**Films with (10-10) faces and their work function and surface energy**

Set out below are the work function and surface energy of 16 films with (10-10) faces. Every value was calculated with Quantum ESPRESSO, using PBE.

```
crystal,crystal structure,film,work function (eV),surface energy (J/m²)
MnFeTe2(10-10),P-3m1,14.4 Å,4.64,0.540
TaMoN2(10-10),P-3m1,5.0 Å,4.56,1.840
Hf3As2S3(10-10),P-62m,12.4 Å,4.43,1.289
Zr2NbN3(10-10),P-3m1,5.6 Å,3.74,2.261
TiTaN2(10-10),P-3m1,10.2 Å,4.08,1.841
CaAgP(10-10),P-62m,6.1 Å,2.85,0.983
FeGe(10-10),P6/mmm,11.5 Å,4.49,1.300
YSc2N3(10-10),P-3m1,8.5 Å,3.69,2.837
Ba3Al3SiGe2(10-10),R32,6.6 Å,3.18,0.716
YMgTl(10-10),P-62m,6.5 Å,3.23,1.122
AlGa2N3(10-10),P-3m1,5.2 Å,5.15,2.497
NiAuSn2(10-10),P-3m1,10.8 Å,4.32,0.766
Co2Pd(10-10),CdI2 type,4.6 Å,4.67,1.902
FePd(10-10),R-3m,4.7 Å,4.56,1.594
NaInO2(10-10),R-3m,4.7 Å,4.16,1.460
TiO(10-10),P-62m,16.0 Å,3.64,1.920
```

As far as these crystals are concerned, the surface energy and the work function seem to vary independently.